Sheets that contain bromine: minimum direct gap, mean nearest-neighbour distance and layer spacing

This section collects minimum direct gap, mean nearest-neighbour distance and layer spacing for 9 sheets that contain bromine. The values are results of rev-vdW-DF2 calculations carried out with VASP.

| crystal | form | minimum direct gap (eV) | mean nearest-neighbour distance (Å) | layer spacing (Å) |
|---|---|---|---|---|
| WMoBr4O4 | 2 layers | 1.02 | 2.06 | 8.479 |
| AuBr | 3 layers | 1.48 | 2.50 | 6.364 |
| Ag2IBr | turned 180°, I over Br | 1.12 | 2.79 | 7.877 |
| GeIBr | 2 layers | 2.20 | 2.90 | 6.593 |
| In2BrCl | 3 layers | 1.50 | 2.94 | 6.136 |
| SnPbBr4 | 2 layers | 2.41 | 3.02 | 6.403 |
| InBr | 2 layers | 1.69 | 3.03 | 6.171 |
| PbBr2 | parallel, Br over a deeper Br | 2.69 | 3.06 | 6.335 |
| In2IBr | 2 layers | 1.61 | 3.13 | 6.222 |

When the crystals are compared pairwise, the one with the larger minimum direct gap mostly has the larger mean nearest-neighbour distance too. Against this trend, SnPbBr4 has a larger minimum direct gap than In2IBr (2.41 eV versus 1.61 eV), and still the mean nearest-neighbour distance of SnPbBr4 is smaller: 3.02 Å against 3.13 Å.